The electron affinity, band gap and ionisation energy of single layers

None of the numbers below were measured. The electron affinity, band gap and ionisation energy of these 6 single layers were calculated with PBEsol+D3 in GPAW 26.7.0. These calculations start from structures that had already been relaxed with another method, r2SCAN.

```json
[
  {"crystal": "GeSnO4", "electron affinity (eV)": 5.5, "band gap (eV)": 2.937, "ionisation energy (eV)": 8.39},
  {"crystal": "GeSnS4", "electron affinity (eV)": 5.4, "band gap (eV)": 1.042, "ionisation energy (eV)": 6.49},
  {"crystal": "GeSnSe4", "electron affinity (eV)": 5.4, "band gap (eV)": 0.314, "ionisation energy (eV)": 5.70},
  {"crystal": "Ga2Te3", "electron affinity (eV)": 4.5, "band gap (eV)": 0.180, "ionisation energy (eV)": 4.66},
  {"crystal": "As2Te3", "electron affinity (eV)": 4.3, "band gap (eV)": 0.462, "ionisation energy (eV)": 4.75},
  {"crystal": "Sb2Te3", "electron affinity (eV)": 4.3, "band gap (eV)": 0.645, "ionisation energy (eV)": 4.90}
]
```

A higher ionisation energy mostly comes with a larger band gap. Compare GeSnSe4 with As2Te3. GeSnSe4 has a higher ionisation energy, 5.70 eV against 4.75 eV, and still its band gap, at 0.314 eV, is smaller than that of As2Te3, at 0.462 eV. Among the 3 crystals that contain germanium, the mean band gap is 1.431 eV. The remaining crystals average 0.429 eV. GeSnO4 has the largest band gap in the table, at 2.937 eV, and Ga2Te3 the smallest, at 0.180 eV.